Shear modulus, Debye temperature and longitudinal speed of sound calculated for crystals that contain silver

Listed below are 18 crystals that contain silver together with their shear modulus, Debye temperature and longitudinal speed of sound. Each value comes from a calculation with SevenNet-0 in SevenNet.

```
crystal,shear modulus (GPa),elastic Debye temperature (K),longitudinal speed of sound (km/s)
CuAg (WC type),24.1,218,3.8
TiAl2Ag (I-4m2),16.5,235,4.6
In2CdAg5 (I4/mmm),10.5,133,3.1
Cu2AgPt (C2/m),37.0,239,3.9
CuAgCl2 (P3m1),7.0,151,3.4
Cu4Ag5 (I4/mmm),24.7,218,3.8
CoAg2GeSe4 (Pmn2_1),11.2,163,3.1
CaAgAs (P-62m),21.1,231,3.8
NaLi4Ag3S4 (P-43m),13.2,239,4.1
Li4CuAgAu2O4 (Fmm2),23.1,258,3.6
InNiCuAg (Pmmm),26.7,229,4.0
Li4Ag4SO3 (Imm2),10.4,200,3.7
Li7AgO4 (Cm),36.7,530,6.0
Ag2Te (Cmce),8.0,118,2.8
HfAg3 (Cu3Au type),27.9,200,3.5
Al4Ni3Ag (R-3m),37.4,353,5.6
Li3AgO3 (P4_2/mnm),30.9,426,5.3
TaAg4 (I4/m),19.5,169,3.5
```

The Debye temperature and the shear modulus mostly move in the same direction. A crystal with a higher Debye temperature usually also has a higher shear modulus. Compare NaLi4Ag3S4 and HfAg3: the Debye temperature is higher for NaLi4Ag3S4 (239 K as opposed to 200 K), yet the shear modulus of NaLi4Ag3S4 is lower, at 13.2 GPa against 27.9 GPa. At the upper end of the shear modulus values is Al4Ni3Ag, with 37.4 GPa. At the lower end is CuAgCl2, with 7.0 GPa. TiAl2Ag and Cu2AgPt have nearly the same Debye temperature (235 K and 239 K), yet their values of shear modulus differ clearly: 16.5 GPa and 37.0 GPa.